## The density of states near the Fermi level and formation energy of crystals of space group Pnnm

We consider here 9 crystals of space group Pnnm, whose density of states near the Fermi level and formation energy were computed with PBEsol in VASP and are listed in the table that follows.

```
crystal  DOS within 0.2 eV of the Fermi level (states/eV per atom)  formation energy (eV/atom)
RhTe2                                                         0.73                      -0.411
MnCrAs2                                                       0.64                      -0.201
MnCrP2                                                        0.62                      -0.569
MnCrBi2                                                       0.62                       0.355
MnCrSb2                                                       0.57                       0.059
Cu2C                                                          0.48                       0.864
PtS2                                                          0.42                      -0.228
CuPtGe2                                                       0.34                      -0.255
CoAs2                                                         0.31                      -0.370
```

The density of states near the Fermi level ranges from 0.31 states/eV per atom for CoAs2 to 0.73 states/eV per atom for RhTe2. Within this table, the formation energy and the density of states near the Fermi level show no clear relation to one another.